### Table of outward shift of the neighbours, gap between filled and empty levels, defect formation energy and maximum shift of a host atom for sulfur vacancies in crystals that contain sulfur

For 10 sulfur vacancies in crystals that contain sulfur, the outward shift of the neighbours, gap between filled and empty levels, defect formation energy and maximum shift of a host atom were calculated with PBE+D3(BJ) in VASP and are given below.

<table>
<tr><th>crystal</th><th>crystal structure</th><th>defect</th><th>mean outward shift of neighbours (Å)</th><th>gap between filled and empty levels (eV)</th><th>defect formation energy (eV)</th><th>max. shift of a host atom (Å)</th></tr>
<tr><td>W2Se3S</td><td>C2/m</td><td>S vacancy, cell of 23 atoms</td><td>-0.06</td><td>0.56</td><td>3.68</td><td>0.1</td></tr>
<tr><td>Sn4Se3S5</td><td>Pm</td><td>S vacancy (site 5 of 5), cell of 23 atoms</td><td>0.02</td><td>0.39</td><td>1.71</td><td>0.7</td></tr>
<tr><td>Sb2S3</td><td>R-3m</td><td>S vacancy (3-fold site), cell of 34 atoms</td><td>-0.13</td><td>0.38</td><td>1.55</td><td>0.1</td></tr>
<tr><td>InSb3S6</td><td>R3m</td><td>S vacancy (site 1 of 6), cell of 29 atoms</td><td>-0.16</td><td>0.29</td><td>1.50</td><td>0.2</td></tr>
<tr><td>PtSnS4</td><td>P2/m</td><td>S vacancy (next to 2 Pt and 1 Sn), cell of 23 atoms</td><td>0.06</td><td>0.28</td><td>2.15</td><td>0.2</td></tr>
<tr><td>ZrSn3Se5S3</td><td>Pm</td><td>S vacancy (next to 1 Sn and 2 Zr), cell of 23 atoms</td><td>-0.16</td><td>0.24</td><td>2.15</td><td>1.4</td></tr>
<tr><td>Ga2In2Se3S</td><td>P3m1</td><td>S vacancy, cell of 31 atoms</td><td>-0.07</td><td>0.19</td><td>3.38</td><td>0.1</td></tr>
<tr><td>BiSb3Te3S3</td><td>Cm</td><td>S vacancy (next to 2 Bi), cell of 29 atoms</td><td>-0.14</td><td>0.15</td><td>1.40</td><td>0.1</td></tr>
<tr><td>HfSeS</td><td>P3m1</td><td>S vacancy, cell of 26 atoms</td><td>0.32</td><td>0.00</td><td>4.12</td><td>0.3</td></tr>
<tr><td>SiSnS4</td><td>P-4m2</td><td>S vacancy (next to 2 Sn), cell of 23 atoms</td><td>-0.24</td><td>0.00</td><td>0.93</td><td>0.2</td></tr>
</table>

The S vacancy in HfSeS marks the upper end of the outward shift of the neighbours range with 0.32 Å, and the S vacancy in SiSnS4 the lower end with -0.24 Å. Where the defect formation energy is higher, the outward shift of the neighbours is usually larger too. The S vacancy in ZrSn3Se5S3 and the S vacancy in Sb2S3 do not follow this: the S vacancy in ZrSn3Se5S3 has the higher defect formation energy (2.15 eV against 1.55 eV), but its outward shift of the neighbours is smaller (-0.16 Å against -0.13 Å).

Neutral defects only. The reference for exchanged atoms is the pure elements.